The table lists the maximum instantaneous d-shell moment and maximum lasting d-shell moment of 12 crystals that contain selenium, calculated with PBEsol+DMFT in w2dynamics. The crystal structures were relaxed beforehand with r2SCAN. The calculations assume a paramagnet at 600 K.

```
crystal,structure,max. instantaneous moment of a d shell (μB),max. lasting moment of a d shell (μB)
MnSe,zinc blende,4.83,4.8
MnBeSe2,P-4m2,4.82,4.8
Ba2Fe2Se2Cl2O,I4/mmm,3.87,3.9
Ba2Fe2Se2OF2,I4/mmm,3.85,3.8
FeCu3Se2S2,Cmm2,2.68,2.3
VSe,WC type,2.05,0.6
VGaSe2,R-3m,1.99,0.5
TiSe2,P4_2/mnm,1.50,0.1
TiZnCu2Se2S2,Fmm2,1.48,0.0
BaPdSe3,P6_3/mmc,0.88,0.0
Pd3Se2,R32,0.83,0.0
GaCu2AgSe4,I-42m,0.27,0.0
```

The maximum instantaneous d-shell moment is largest for MnSe, with 4.83 μB, and smallest for GaCu2AgSe4, with 0.27 μB. Crystals with a larger maximum instantaneous d-shell moment generally have a larger maximum lasting d-shell moment as well. A mean maximum instantaneous d-shell moment of 3.47 μB applies to the 3 crystals that contain iron, while the rest average 2.07 μB. These calculations do not show whether every crystal listed can actually be made. Some are known only on paper.